A look at formation energy, volume per atom and density in crystals of space group I4/mmm that contain chlorine

Calculations with PET-MAD-S 1.6 in UPET give the formation energy, volume per atom and density of 14 crystals of space group I4/mmm that contain chlorine, collected in the table below. Unlike the other columns, the mean atomic mass needs no calculation, since the formula alone fixes it.

| crystal | formation energy (eV/atom) | volume per atom (Å³) | density (g/cm³) | mean atomic mass (u) |
|---|---|---|---|---|
| Cs2SnPbBr4Cl2 | -1.596 | 38.913 | 4.19 | 98 |
| Cs2SnPbBr2Cl4 | -1.656 | 37.231 | 3.98 | 89 |
| Rb2CdI2Cl2 | -1.705 | 36.271 | 3.98 | 87 |
| Cs2BaSnBr2Cl4 | -2.048 | 40.540 | 3.37 | 82 |
| Bi2Cl5F | -1.294 | 36.071 | 3.53 | 77 |
| Cs2GeSnBr2Cl4 | -1.525 | 33.454 | 3.77 | 76 |
| CaPb2Cl6 | -1.690 | 29.669 | 4.15 | 74 |
| Ag5Cl4F | -0.702 | 21.472 | 5.41 | 70 |
| Cs2InAgCl2F4 | -2.288 | 23.250 | 4.54 | 64 |
| ScAg3Cl4F2 | -1.629 | 28.122 | 3.24 | 55 |
| Na4MgTe2Cl2 | -1.424 | 25.377 | 3.22 | 49 |
| Li3AuCl4 | -1.530 | 18.936 | 3.94 | 45 |
| K2ZnCl2F2 | -2.287 | 23.194 | 2.58 | 36 |
| Na3ScCl4F2 | -2.539 | 29.646 | 1.65 | 29 |

Ag5Cl4F tops the list for formation energy with -0.702 eV/atom, while Na3ScCl4F2 comes last with -2.539 eV/atom. Set side by side, the formation energies and densities in the table do not follow each other in any obvious way. In formation energy, Cs2InAgCl2F4 and K2ZnCl2F2 hardly differ (-2.288 eV/atom and -2.287 eV/atom), yet the density of Cs2InAgCl2F4 is 4.54 g/cm³ while that of K2ZnCl2F2 is 2.58 g/cm³.